## Crystals of space group I4/mmm: calculated maximum atomic spin moments

Here we give the maximum atomic spin moments for 9 crystals of space group I4/mmm. These are calculated values, obtained with PBE in VASP 6.6.1. Unlike the other columns, the mean atomic mass comes from the formula alone, not from the calculations.

| crystal | max. spin moment of an atom (μB) | mean atomic mass (u) |
|---|---|---|
| NbCrF6 | 3.63 | 32.4 |
| FePd3 | 3.26 | 93.8 |
| Li3Co4O4F3 | 2.56 | 27.0 |
| Co | 1.75 | 58.9 |
| HfCr2Ni9 | 1.75 | 67.6 |
| Ca2Co3Sb4 | 0.96 | 82.7 |
| Ca2Co3As4 | 0.21 | 61.8 |
| Ba2Co6P5 | 0.12 | 60.2 |
| Sc4Co4Si2Ge5 | 0.00 | 55.7 |

No clear relation between mean atomic mass and maximum atomic spin moment shows up in this table. The 6 crystals that contain cobalt have a mean maximum atomic spin moment of 0.93 μB, compared with 2.88 μB for the rest. At the two ends of the maximum atomic spin moment range stand NbCrF6, at the top with 3.63 μB, and Sc4Co4Si2Ge5, at the bottom with 0.00 μB.